Calculations with r2SCAN in GPAW gave the band gap, shear modulus and elastic constant C12 of 8 crystals with the half-Heusler structure, which are listed in the table.

| crystal | band gap (eV) | shear modulus (GPa) | C12 (GPa) |
|---|---|---|---|
| ZrCoP | 1.45 | 91.7 | 108.77 |
| ScNiSb | 0.36 | 74.3 | 60.38 |
| ScPdSb | 0.34 | 50.4 | 82.39 |
| LiMgSn | 0.00 | 14.9 | 28.90 |
| ScPtSb | 0.73 | 59.4 | 89.25 |
| LiCdBi | 0.00 | 20.1 | 27.29 |
| NbFeSb | 0.75 | 88.4 | 97.67 |
| NbFeBi | 0.83 | 62.9 | 88.95 |

The shear modulus mostly rose with the band gap across the table. An exception appeared between ScPtSb and ScNiSb. The band gap was 0.73 eV for ScPtSb and 0.36 eV for ScNiSb, but the shear modulus was 59.4 GPa and 74.3 GPa, so the shear modulus of ScPtSb was lower.